**Band gaps computed for a set of crystals of space group Pm that contain phosphorus**

Below are calculated band gaps for 6 crystals of space group Pm that contain phosphorus. The method throughout is PBEsol+D3, and the code is GPAW. We did not relax the structures again here. They come from an earlier relaxation with r2SCAN. Unlike the other columns, the mean atomic mass is simply worked out from the formula.

| crystal | mean atomic mass (u) | band gap (eV) |
|---|---|---|
| In4SbAs2P | 95.2 | 0.000 |
| AlIn7Sb2P6 | 78.8 | 0.000 |
| Al3GaSb3P | 68.4 | 0.378 |
| Al3GaSbAs2P | 56.7 | 0.442 |
| Al3GaSb2AsP | 62.5 | 0.759 |
| Al3GaAs3P | 50.8 | 1.262 |

On the whole, the mean atomic mass goes down as the band gap goes up. Expect some exceptions. An exception to watch for is Al3GaSb2AsP. Its band gap of 0.759 eV is above the 0.442 eV of Al3GaSbAs2P, and still its mean atomic mass (62.5 u) is higher than that of Al3GaSbAs2P (56.7 u).